## Substitution energy and maximum gap near the Fermi level of sulfur-doped crystals

The following values of substitution energy and maximum gap near the Fermi level were obtained by calculation for 11 sulfur-doped crystals. All calculations used PBE as implemented in Quantum ESPRESSO.

```
crystal     crystal structure                                                                defect  substitution energy (eV)  max. gap near the Fermi level (eV)
LiI                 NiAs type                                             S-doped, cell of 48 atoms                     1.937                               4.222
Y2CBrN3                  Cmmm                                             S-doped, cell of 28 atoms                     1.390                               2.087
Ga3InP4                   R3m                                             S-doped, cell of 32 atoms                     0.391                               0.537
Na2HCl                   C2/m  S-doped, +0.5% biaxial strain in the (10-10) plane, cell of 36 atoms                     3.280                               3.531
Al3InAs2P2                 Pm    S-doped, +2.4% biaxial strain in the (001) plane, cell of 32 atoms                     0.314                               0.940
MgF2                 P4_2/mnm    S-doped, +1.5% biaxial strain in the (001) plane, cell of 24 atoms                     6.843                               3.507
Mg2PCl                    R3m                                             S-doped, cell of 28 atoms                     0.160                               0.559
Cd5Te4Se                   Cm                                             S-doped, cell of 30 atoms                    -0.245                               0.466
Ca3PbF8                 Pm-3m                                             S-doped, cell of 24 atoms                     6.133                               3.764
Li16Nb2N8O                R-3                                             S-doped, cell of 27 atoms                     0.943                               2.518
CsBr                   I4/mmm    S-doped, −1.5% biaxial strain in the (001) plane, cell of 32 atoms                     3.145                               3.352
```

The highest substitution energy in the table is that of S-doped MgF2, at 6.843 eV, and the lowest is that of S-doped Cd5Te4Se, at -0.245 eV. In general, the substitution energy is higher where the maximum gap near the Fermi level is larger.

One departure from this concerns S-doped LiI and S-doped MgF2. Although the maximum gap near the Fermi level of S-doped LiI is larger, at 4.222 eV against 3.507 eV, its substitution energy is lower, at 1.937 eV against 6.843 eV. The 3 crystals that contain phosphorus have a mean substitution energy of 0.288 eV. The others have a mean of 2.928 eV. With a maximum gap near the Fermi level of 3.531 eV, S-doped Na2HCl is close to S-doped MgF2 (3.507 eV). The substitution energy of the two is nonetheless quite different, 3.280 eV for S-doped Na2HCl and 6.843 eV for S-doped MgF2.

All defects are taken as neutral. Their energies are given for exchange of atoms with the pure elements.